The following entries cover 11 crystals that contain indium. Their mean nearest-neighbour distance and density are calculated values, obtained with PW91 in SIESTA 5.4.2. The mean atomic mass is not a calculated result but follows directly from the formula.

```
crystal             mean atomic mass (u)  mean nearest-neighbour distance (Å)  density (g/cm³)
GaInSbP (R3m)                       84.3                                2.528            4.902
In2CdSe4 (Aem2)                     94.0                                2.636            5.245
GaInO3 (R3c)                        46.5                                2.008            6.637
Ga2InAs3 (P3m1)                     79.8                                2.527            5.101
GaInCu2O4 (P2/m)                    47.0                                1.923            6.052
Ga3In2Sb4P (R3m)                    95.7                                2.659            5.104
In2B3Sb4P (R3m)                     78.0                                2.358            5.677
Ga3In4As2P5 (R3m)                   69.5                                2.519            4.560
In7Sb4P3 (R3m)                      98.8                                2.708            5.062
YIn3N4 (R-3m)                       61.2                                2.390            7.434
Li2In3Sn2Pb (Pmmm)                 100.4                                3.251            6.519
```

In this table the largest mean nearest-neighbour distance belongs to Li2In3Sn2Pb (3.251 Å) and the smallest to GaInCu2O4 (1.923 Å). As a rule, though not without exceptions, the crystals whose mean atomic mass is higher also have the larger mean nearest-neighbour distance. Compared with GaInO3, GaInCu2O4 has the higher mean atomic mass (47.0 u against 46.5 u) and yet the smaller mean nearest-neighbour distance (1.923 Å against 2.008 Å). The mean atomic masses of In7Sb4P3 and Li2In3Sn2Pb, 98.8 u and 100.4 u, are nearly equal, whereas their mean nearest-neighbour distances, 2.708 Å and 3.251 Å, are distinctly apart.

Calculations with PW91 generally overestimate volumes by a small margin, so the densities are slightly underestimated.